Below are 10 films that contain oxygen with their mean nearest-neighbour distance, minimum direct gap, surface energy and electron affinity. Each value was computed in VASP at the HSE06 level.

```
crystal          crystal structure    film  mean nearest-neighbour distance (Å)  minimum direct gap (eV)  surface energy (J/m²)  electron affinity (eV)
La2O3(10-11)                 P-3m1   8.9 Å                                2.280                      2.1                    1.1                     0.9
SiGeN2O(010)                    Cc   8.5 Å                                1.673                      3.9                    2.0                     3.5
SrGeTeO6(11-20)               P312  10.2 Å                                1.917                      3.7                    1.2                     4.3
TaNO(100)                   P2_1/c   4.9 Å                                1.948                      2.3                    1.2                     5.2
In2O3(0001)                   R-3c   7.3 Å                                2.058                      3.0                    1.2                     4.2
ZrGeO4(101)                 I4_1/a  13.3 Å                                1.816                      5.3                    1.6                     1.9
KTlO(010)                     C2/m   7.2 Å                                2.388                      2.0                    0.2                     2.0
SnO2(101)                   rutile   8.0 Å                                2.020                      2.2                    1.7                     6.0
Ta2ZnO6(100)              P4_2/mnm   7.1 Å                                1.892                      4.9                    1.0                     3.7
CaAl2O4(010)                P2_1/m   3.8 Å                                1.915                      5.2                    0.9                     1.3
```

A larger mean nearest-neighbour distance usually goes with a smaller minimum direct gap in this table. The trend fails for CaAl2O4(010) against SiGeN2O(010). Mean nearest-neighbour distance: 1.915 Å and 1.673 Å. Minimum direct gap: 5.2 eV and 3.9 eV. The minimum direct gap of CaAl2O4(010) is larger despite the larger mean nearest-neighbour distance.

SrGeTeO6(11-20) and CaAl2O4(010) have nearly the same mean nearest-neighbour distance, 1.917 Å and 1.915 Å. Their minimum direct gap differs clearly: 3.7 eV against 5.2 eV. The minimum direct gap spans from 2.0 eV for KTlO(010) to 5.3 eV for ZrGeO4(101). Among the 3 crystals that contain germanium, the mean minimum direct gap is 4.3 eV. Among the others it is 3.1 eV.